**Crystals that contain aluminium: band gap, density and effective hole mass**

Below are 9 crystals that contain aluminium with their band gap, density and effective hole mass. All values come from LDA calculations run in VASP. Calculations with LDA usually yield band gaps that are smaller than measured. Not every crystal listed here is known to be possible to make, and some exist only as calculations.

\begin{tabular}{lrrrr}
\hline
crystal & structure & band gap (eV) & density (g/cm³) & hole mass (mₑ) \\
\hline
La2AlBiO6 & C2/m & 2.312 & 7.631 & 1.98 \\
Sc3AlInN5 & R3m & 0.759 & 5.405 & 0.59 \\
Y2Sc6AlInN10 & P1 & 0.360 & 5.285 & 0.51 \\
LaYAl2O6 & P-3m1 & 3.584 & 5.132 & 1.70 \\
AlIn7As2P6 & Pm & 0.560 & 4.883 & 0.12 \\
Al6Sb5As & P3m1 & 0.400 & 4.221 & 0.19 \\
Al6As5P & P3m1 & 1.261 & 3.556 & 0.26 \\
Al5BPN5 & P3m1 & 1.492 & 3.225 & 0.40 \\
Al4C3 & R-3m & 1.299 & 3.028 & 0.77 \\
\hline
\end{tabular}

The band gap mostly follows the effective hole mass. A crystal whose effective hole mass is larger usually also has a larger band gap. Sc3AlInN5 goes against this tendency. Its effective hole mass is larger than that of Al5BPN5 (0.59 mₑ against 0.40 mₑ), yet its band gap is smaller (0.759 eV against 1.492 eV). Y2Sc6AlInN10 and AlIn7As2P6 also go against the trend: Y2Sc6AlInN10 has the larger effective hole mass (0.51 mₑ against 0.12 mₑ), yet its band gap is smaller than that of AlIn7As2P6 (0.360 eV against 0.560 eV). Of all entries, LaYAl2O6 reaches the largest band gap with 3.584 eV, while Y2Sc6AlInN10 stays at 0.360 eV, the smallest value listed. The mean band gap is 0.560 eV for the 3 crystals that contain indium and 1.725 eV for all others.